We calculated the elastic constant C33, elastic constant C11 and elastic constant C12 of 11 crystals of space group R-3m with EAM, using LAMMPS. The results are shown in the table below.

```
crystal   C33 (GPa)  C11 (GPa)  C12 (GPa)
Al3Co        176.51     127.26         55
Ni2Cu5       281.01     247.38        107
CoNi3Pd4     271.65     249.77        128
Fe3Pd2       258.64     250.27        123
Ta6Co7       286.48     256.80        140
Ni2PdPt      282.79     270.24        144
Fe2CoNi2     298.28     271.11        110
Co4PdPt      349.66     279.04        155
Fe4Ni        312.61     285.48        115
Fe2Ni5       442.90     286.00        121
PdPt4        369.85     373.44        235
```

- Among these crystals, the elastic constant C33 is highest for Fe2Ni5, where it reaches 442.90 GPa. It is lowest for Al3Co, at 176.51 GPa.
- There is a tendency in the table: where the elastic constant C11 is higher, the elastic constant C33 is usually higher as well. It is a tendency, not a strict law, so some crystals may not follow it.
- Fe3Pd2 does not follow this pattern. Its elastic constant C11 of 250.27 GPa is higher than the 247.38 GPa of Ni2Cu5, yet its elastic constant C33, 258.64 GPa, is lower than that of Ni2Cu5 (281.01 GPa).
- Fe4Ni and Fe2Ni5 have nearly the same elastic constant C11, 285.48 GPa and 286.00 GPa, but their elastic constant C33 differs clearly: 312.61 GPa against 442.90 GPa.